Table of maximum atomic spin moment and work function for films that contain oxygen

Each row of the table is one of 8 films that contain oxygen. The columns give maximum atomic spin moment and work function, calculated with r2SCAN and the unnamed program.

```
crystal            crystal structure                     film  max. spin moment of an atom (μB)  work function (eV)
V4SeO7(110)                        –  13 Å, Se at the surface                               1.2                 5.6
La2CoCuO6(11-20)                 R-3                    5.5 Å                               2.0                 5.4
VO2(101)                    P4_2/mnm                   11.9 Å                               1.2                 5.2
InMoO4(010)                     Cmmm                   10.2 Å                               0.7                 4.8
CrAg2O2(10-10)                     –  10 Å, Ag at the surface                               2.5                 4.6
Sr2CoCu2S2O2(100)             I4/mmm                    5.7 Å                               2.5                 3.8
TiNbO4(100)                    I-4m2                    5.9 Å                               0.2                 3.6
Sr2CrO4(001)                  I4/mmm                    6.3 Å                               1.6                 2.9
```

For V4SeO7(110) the work function is 5.6 eV, the largest value in the table. For Sr2CrO4(001) it is 2.9 eV, the smallest value. We look for a trend between the work function and the maximum atomic spin moment. This table shows none.